## Calculation record: birefringence and volume per atom of crystals that contain carbon

For 13 crystals that contain carbon, the birefringence and volume per atom were calculated with PBEsol, using Quantum ESPRESSO, and are listed below.

```
crystal               birefringence, extraordinary less ordinary index  volume per atom (Å³)
ZnCN2 (R-3m)                                                     0.869                10.478
CuCSN (P6_3mc)                                                   0.606                16.543
CaC2 (I4/mmm)                                                    0.278                15.397
SrC2 (I4/mmm)                                                    0.200                18.422
BaC2 (I4/mmm)                                                    0.142                22.349
Si4SnC5 (P3m1)                                                   0.103                11.402
CO2 (P4_12_12)                                                   0.003                 7.551
SiGe3C4 (P-43m)                                                  0.000                11.473
Cs2LiIrC6N6 (Fm-3m)                                              0.000                19.033
Si3SnC4 (P-43m)                                                  0.000                11.554
LiAlC (half-Heusler)                                             0.000                 9.740
TiSi3C4 (P-43m)                                                  0.000                10.966
CaCO3 (R-3c)                                                    -0.190                12.155
```

The birefringence ranges from -0.190 for CaCO3 to 0.869 for ZnCN2. The table shows no clear relation between the birefringence and the volume per atom.